# Lattice parameter a and shear modulus for a set of crystals of space group F-43m that contain tungsten

The following values of the lattice parameter a and shear modulus refer to 7 crystals of space group F-43m that contain tungsten and were obtained from MACE-MPA-0 calculations performed with MACE.

```
crystal	a (Å)	shear modulus (GPa)
TaVRuW	6.2653	95.0
TaRuWMo	6.3350	94.5
TaCo4W	6.6686	90.0
AlCo4W	6.5381	83.8
TiTaRuW	6.3303	78.0
NbNiWMo	6.2409	42.3
TaIrWMo	6.3544	40.8
```

Within this table, the shear modulus and the lattice parameter a show no clear relation to each other.